## A table of band gap and mean nearest-neighbour distance for crystals that contain calcium

The values in the table below are the band gap and mean nearest-neighbour distance of 17 crystals that contain calcium, calculated with MS2 using GPAW.

| crystal | structure | band gap (eV) | mean nearest-neighbour distance (Å) |
|---|---|---|---|
| Ca3GeO | Pm-3m | 0.3 | 2.556 |
| CaGa2 | P6/mmm | 0.0 | 2.748 |
| CaO | rock salt | 4.0 | 2.404 |
| CaMgAsI | Pmm2 | 1.4 | 2.737 |
| NaCaF3 | cubic perovskite | 5.3 | 2.387 |
| CsCaF3 | cubic perovskite | 7.6 | 2.456 |
| Ca2C | antifluorite | 0.3 | 2.716 |
| KCaF3 | cubic perovskite | 6.7 | 2.402 |
| CaSe | rock salt | 2.5 | 2.969 |
| CaC6 | Pm-3m | 0.0 | 1.525 |
| CaB6 | Pm-3m | 0.0 | 1.864 |
| CaHfO3 | cubic perovskite | 4.0 | 2.212 |
| Ca2LiGe | F-43m | 0.0 | 3.159 |
| CaF2 | fluorite | 7.6 | 2.364 |
| CaTiO3 | cubic perovskite | 2.3 | 2.092 |
| CaTe | rock salt | 1.9 | 3.187 |
| Ca3SiO | Pm-3m | 0.3 | 2.547 |

The largest mean nearest-neighbour distance belongs to CaTe and the smallest mean nearest-neighbour distance belongs to CaC6, with values of 3.187 Å and 1.525 Å. Sorting the table by mean nearest-neighbour distance does not bring the band gap into any recognisable order. With a mean nearest-neighbour distance of 2.404 Å, CaO is almost level with CaF2 at 2.364 Å, but the band gap is 4.0 eV for CaO and 7.6 eV for CaF2.